Table of density, formation energy and mean nearest-neighbour distance for crystals that contain niobium

Below are 8 crystals that contain niobium. For each one, VASP 6.6.1 calculations at the r2SCAN level give the density, formation energy and mean nearest-neighbour distance shown.

```
crystal      structure  density (g/cm³)  formation energy (eV/atom)  mean nearest-neighbour distance (Å)
HfNb2N3         P4/mmm            10.22                       -1.44                                 2.20
Nb3Ga            Pm-3n             8.41                       -0.24                                 2.66
Rb3TaNb2O9          Cm             6.19                       -2.71                                 2.10
NbOsO4            Cmmm             8.45                       -1.89                                 2.01
NbCu3S4          I-42m             4.58                       -0.67                                 2.29
YMg2NbO6            Cc             4.19                       -3.16                                 1.96
NbW2Mo3C6         P3m1            10.72                       -0.22                                 2.19
Ti3TaNb4Ru8       P4mm            10.21                       -0.49                                 2.67
```

Ti3TaNb4Ru8 has the largest mean nearest-neighbour distance in the table, 2.67 Å, and YMg2NbO6 has the smallest, 1.96 Å. Sort the table by formation energy, and the mean nearest-neighbour distance mostly increases along with it. Compare NbW2Mo3C6 and NbCu3S4: the formation energy is -0.22 eV/atom for NbW2Mo3C6 and -0.67 eV/atom for NbCu3S4, while the mean nearest-neighbour distance is 2.19 Å and 2.29 Å. So NbW2Mo3C6 has the higher formation energy but a smaller mean nearest-neighbour distance. Whether all of these crystals can be made is a question these calculations do not answer. Some exist only on paper.